# Computed density of states near the Fermi level, mean nearest-neighbour distance, work function and surface energy, films with (100) faces

Calculations with PBEsol in GPAW gave the density of states near the Fermi level, mean nearest-neighbour distance, work function and surface energy of the 10 films with (100) faces in this table.

| crystal | crystal structure | film | DOS within 0.2 eV of the Fermi level (states/eV per atom) | mean nearest-neighbour distance (Å) | work function (eV) | surface energy (J/m²) |
|---|---|---|---|---|---|---|
| GeC3(100) | Imm2 | 5.7 Å | 0.2 | 1.57 | 5.1 | 0.74 |
| Ni2Cu3(100) | C2/m | 7.2 Å | 1.3 | 2.42 | 4.9 | 2.40 |
| Co2NiCu(100) | I4/mmm | 5.1 Å | 1.5 | 2.42 | 4.8 | 2.58 |
| Al2Cu(100) | C2/m | 8.0 Å | 0.4 | 2.54 | 4.1 | 1.22 |
| CeNi2Ge2(100) | I4/mmm | 4.1 Å | 1.9 | 2.39 | 4.1 | 1.53 |
| Ga4In(100) | P4/nbm | 8.6 Å | 0.3 | 2.69 | 4.1 | 0.63 |
| NbGa3(100) | I4/mmm | 3.8 Å | 0.9 | 2.59 | 4.0 | 1.84 |
| HfTiSi2(100) | Pmn2_1 | 5.5 Å | 0.5 | 2.48 | 4.0 | 2.11 |
| BaPtSi3(100) | I4mm | 8.8 Å | 0.4 | 2.60 | 3.8 | 0.97 |
| ScVB2(100) | Pmn2_1 | 4.6 Å | 0.6 | 1.99 | 3.6 | 2.74 |

CeNi2Ge2(100) has the highest density of states near the Fermi level in the table, 1.9 states/eV per atom. GeC3(100) has the lowest density of states near the Fermi level, 0.2 states/eV per atom. Crystals with a higher surface energy mostly have a higher density of states near the Fermi level. ScVB2(100) and CeNi2Ge2(100) go against it. Although the surface energy of ScVB2(100) (2.74 J/m²) is higher than that of CeNi2Ge2(100) (1.53 J/m²), its density of states near the Fermi level (0.6 states/eV per atom) is lower than the 1.9 states/eV per atom of CeNi2Ge2(100).